**Results for crystals that contain indium: density and volume per atom**

For 15 crystals that contain indium we compute the density and volume per atom with r2SCAN in VASP. The table gives the values. We compute the mean atomic mass from the formula rather than from the simulations. Calculations of this kind leave open whether each crystal can actually be made, and some of the crystals exist only on paper.

```json
[
  {"crystal": "In3Ag3Bi2 (Pm)", "density (g/cm³)": 9.07, "volume per atom (Å³)": 24.842, "mean atomic mass (u)": 136},
  {"crystal": "In3Ag3Sn2 (Pmm2)", "density (g/cm³)": 8.06, "volume per atom (Å³)": 23.332, "mean atomic mass (u)": 113},
  {"crystal": "InAg (P4/mmm)", "density (g/cm³)": 9.05, "volume per atom (Å³)": 20.439, "mean atomic mass (u)": 111},
  {"crystal": "Ga2InSb3 (P6_3mc)", "density (g/cm³)": 5.53, "volume per atom (Å³)": 31.028, "mean atomic mass (u)": 103},
  {"crystal": "In3Tl5C6 (Pm)", "density (g/cm³)": 9.22, "volume per atom (Å³)": 18.504, "mean atomic mass (u)": 103},
  {"crystal": "Cs2InAgBr6 (Fm-3m)", "density (g/cm³)": 4.74, "volume per atom (Å³)": 33.886, "mean atomic mass (u)": 97},
  {"crystal": "In2AsP (Pmm2)", "density (g/cm³)": 5.14, "volume per atom (Å³)": 27.083, "mean atomic mass (u)": 84},
  {"crystal": "In2Ag2TeS3 (C2)", "density (g/cm³)": 5.21, "volume per atom (Å³)": 26.669, "mean atomic mass (u)": 84},
  {"crystal": "In8AsP7 (Cm)", "density (g/cm³)": 4.82, "volume per atom (Å³)": 26.063, "mean atomic mass (u)": 76},
  {"crystal": "GaIn3P4 (P-43m)", "density (g/cm³)": 4.60, "volume per atom (Å³)": 24.266, "mean atomic mass (u)": 67},
  {"crystal": "Ba2VInO6 (P4/mmm)", "density (g/cm³)": 6.52, "volume per atom (Å³)": 13.671, "mean atomic mass (u)": 54},
  {"crystal": "Al2GaInP4 (Cm)", "density (g/cm³)": 3.48, "volume per atom (Å³)": 21.623, "mean atomic mass (u)": 45},
  {"crystal": "ZnInB4 (Pmmm)", "density (g/cm³)": 6.06, "volume per atom (Å³)": 10.198, "mean atomic mass (u)": 37},
  {"crystal": "ScAl2InN4 (Pm)", "density (g/cm³)": 4.49, "volume per atom (Å³)": 12.461, "mean atomic mass (u)": 34},
  {"crystal": "Na4InBH8Cl2O8 (P-4m2)", "density (g/cm³)": 2.55, "volume per atom (Å³)": 11.520, "mean atomic mass (u)": 18}
]
```

In3Tl5C6 has the highest density in the table (9.22 g/cm³), and Na4InBH8Cl2O8 has the lowest density (2.55 g/cm³). Sorting by density, we find that the mean atomic mass mostly rises along with it. Ba2VInO6 departs from this tendency. Its density is higher than that of Cs2InAgBr6 (6.52 g/cm³ against 4.74 g/cm³), but its mean atomic mass is lower (54 u against 97 u). Density is mean atomic mass over volume per atom. The atoms of Cs2InAgBr6 are heavier than those of Ba2VInO6, but they also take up more room, 33.886 Å³ against 13.671 Å³. This larger volume makes Cs2InAgBr6 the less dense crystal. ZnInB4 and In8AsP7 also depart from the tendency. ZnInB4 has the higher density of the two, at 6.06 g/cm³ against 4.82 g/cm³, yet its mean atomic mass of 37 u is lower than the 76 u of In8AsP7. The crystal In8AsP7 is less dense than ZnInB4 even though its atoms are heavier. The reason is that they take up more room, 26.063 Å³ per atom against 10.198 Å³, and density is the mean atomic mass divided by the volume per atom. Grouping the 5 crystals that contain silver gives a mean density of 7.23 g/cm³. Outside this group the mean is 5.24 g/cm³.